I ran PBEsol calculations in the unnamed code for 6 crystals of space group P-6m2 that contain platinum, and the table gives the maximum zone-centre phonon frequency without LO shift and c-axis Drude plasma energy that came out of them.

```
crystal	max. phonon at Γ, no LO shift (cm⁻¹)	c-axis Drude plasma energy (eV)
Zn3Pt	222.8	8.004
PtRh3	243.6	7.882
PtIr3	202.9	7.637
PtRu5	270.0	5.920
PtRu3	287.7	5.041
TiAgPt2	303.0	2.590
```

The highest maximum zone-centre phonon frequency without LO shift in the table belongs to TiAgPt2, at 303.0 cm⁻¹, and the lowest to PtIr3, at 202.9 cm⁻¹. Crystals with a higher maximum zone-centre phonon frequency without LO shift mostly have a lower c-axis Drude plasma energy. The tendency does not hold for Zn3Pt and PtIr3. The maximum zone-centre phonon frequency without LO shift of Zn3Pt is 222.8 cm⁻¹ and that of PtIr3 is 202.9 cm⁻¹, but the c-axis Drude plasma energy of Zn3Pt, 8.004 eV, is higher than the 7.637 eV of PtIr3.